### Calculated gap between filled and empty levels and maximum atomic spin moment of point defects in crystals that contain iodine

We collect here the gap between filled and empty levels and maximum atomic spin moment of 6 point defects in crystals that contain iodine. Each value was computed with LAK using VASP 6.6.1. All calculations start from structures that had been relaxed with PBEsol.

```
crystal	crystal structure	defect	gap between filled and empty levels (eV)	max. spin moment of an atom (μB)
Ca3PI3	I4_132	Se-doped, cell of 28 atoms	0.000	0.16
Sb2S2IBr	–	25% Se, sheet	0.033	0.21
CuI	wurtzite	Cd-doped, cell of 36 atoms	0.470	0.28
Cs2Mg2I3Br3	P-6m2	Mg vacancy, cell of 29 atoms	0.174	0.34
Rb2PtI6	Fm-3m	I vacancy, cell of 35 atoms	0.124	0.38
LiIO3	P6_3	16.7% N	1.202	0.61
```

The data show a tendency for the gap between filled and empty levels and the maximum atomic spin moment to move together. A crystal with a larger gap between filled and empty levels mostly has a larger maximum atomic spin moment. A counterexample is found in Cd-doped CuI and the I vacancy in Rb2PtI6. With 0.470 eV against 0.124 eV, Cd-doped CuI has the larger gap between filled and empty levels. With 0.28 μB against 0.38 μB, its maximum atomic spin moment is still smaller than that of the I vacancy in Rb2PtI6. Of the crystals listed, LiIO3 with 16.7% N has the largest gap between filled and empty levels, at 1.202 eV. The smallest gap between filled and empty levels belongs to Se-doped Ca3PI3, at 0.000 eV.